**Computed density of states near the Fermi level and mean nearest-neighbour distance of crystals of four elements**

This table holds 11 crystals of four elements. Its columns give the density of states near the Fermi level and mean nearest-neighbour distance. All values came from PBEsol calculations in VASP 6.6.1.

```
crystal	DOS within 0.2 eV of the Fermi level (states/eV per atom)	mean nearest-neighbour distance (Å)
Cs2WI3Br3 (R3m)	1.14	2.89
YGaRu3Bi (P-6m2)	1.09	2.68
Ca4Li2CdAg (R-3m)	0.92	3.23
TiTaCN (P3m1)	0.74	2.19
ScTaZnAs (Pmmn)	0.44	2.59
Al2NiCuPt (P3m1)	0.44	2.44
Zr3HfCN3 (R3m)	0.30	2.27
ZrNbW2C4 (C2/m)	0.27	2.17
Sc2Hf3PC4 (R3m)	0.26	2.31
TaWSi2Ge2 (Amm2)	0.26	2.67
Be2SeSO2 (R3m)	0.16	1.88
```

The mean nearest-neighbour distance ranged from 1.88 Å for Be2SeSO2 to 3.23 Å for Ca4Li2CdAg. We saw a tendency in the table. Where the mean nearest-neighbour distance was larger, the density of states near the Fermi level was mostly higher too. TaWSi2Ge2 went against this. Its mean nearest-neighbour distance was larger than that of TiTaCN (2.67 Å against 2.19 Å). Yet its density of states near the Fermi level was lower: 0.26 states/eV per atom against 0.74 states/eV per atom. The mean nearest-neighbour distance was almost equal for TiTaCN (2.19 Å) and ZrNbW2C4 (2.17 Å). The density of states near the Fermi level was not: 0.74 states/eV per atom and 0.27 states/eV per atom.